In the table, 6 point defects in crystals that contain barium are given with their distance to the site's neighbours and maximum atomic spin moment, which were obtained from HISS calculations in the unnamed plane-wave code.

| crystal | crystal structure | defect | mean distance to neighbours (Å) | max. spin moment of an atom (μB) |
|---|---|---|---|---|
| BaO | NiAs type | Rb-doped, cell of 36 atoms | 2.903 | 0.082 |
| BaLaAlS4 | P2_1/m | Zr-doped, cell of 28 atoms | 2.709 | 0.625 |
| BaSi2 | Pnma | Mn-doped, cell of 24 atoms | 2.610 | 4.487 |
| Ba2LaTaO6 | R-3 | P-doped, cell of 30 atoms | 2.572 | 0.550 |
| Ba2LaRuO6 | P-1 | F-doped, cell of 40 atoms | 2.132 | 1.972 |
| Ba2CuO2F | R-3m | Mg-doped, cell of 42 atoms | 1.865 | 0.045 |

The maximum atomic spin moment cannot be told from the distance to the site's neighbours here, since no clear relation between the two is found. Of all crystals in the table, Mg-doped Ba2CuO2F has the smallest distance to the site's neighbours (1.865 Å) and Rb-doped BaO the largest (2.903 Å).